**Calculated surface energy and mean nearest-neighbour distance of films that contain silicon**

The table below lists the calculated surface energy and mean nearest-neighbour distance of 13 films that contain silicon. All values were obtained with MACE-MPA-0 in MACE 0.3.16.

```
crystal          crystal structure    film  surface energy (J/m²)  mean nearest-neighbour distance (Å)
SrSi2(110)                I4_1/amd  10.9 Å                    0.7                               2.6000
CoNi2Si6(110)                 Immm   9.3 Å                    1.3                               2.3019
ZnSiO3(100)                   C2/m  11.8 Å                    1.5                               1.8223
VPtSi(10-10)              P6_3/mmc   3.6 Å                    1.6                               2.4821
Ni2Pd4Si3(010)                Amm2  21.2 Å                    1.7                               2.3681
TiSi2(001)                    Cmcm   7.1 Å                    1.9                               2.4567
Ti2PdPtSi2(100)             Pmn2_1   5.7 Å                    2.1                               2.4781
BeCo2Si(110)               Heusler   9.4 Å                    2.2                               2.2784
CoNiSi2(010)                Pmn2_1  10.3 Å                    2.2                               2.2749
WMoSi2C4(11-20)               P3m1   6.2 Å                    2.2                               1.8950
MgSiN2(110)                  I-42d  14.7 Å                    2.3                               1.8191
CrCoSi2(100)                  P2_1   4.6 Å                    2.3                               2.2534
SiO2(001)                   rutile   4.0 Å                    2.7                               1.6721
```

The values of the surface energy span from 0.7 J/m², found for SrSi2(110), to 2.7 J/m², found for SiO2(001). Crystals with a higher surface energy tend to have a smaller mean nearest-neighbour distance. An exception is Ti2PdPtSi2(100): its surface energy is higher than that of ZnSiO3(100) (2.1 J/m² against 1.5 J/m²), yet its mean nearest-neighbour distance is larger (2.4781 Å against 1.8223 Å). The same kind of exception also appears for VPtSi(10-10) and CoNi2Si6(110), where the higher surface energy belongs to VPtSi(10-10) (1.6 J/m² against 1.3 J/m²) and yet the mean nearest-neighbour distance of VPtSi(10-10) is larger, at 2.4821 Å compared with 2.3019 Å for CoNi2Si6(110).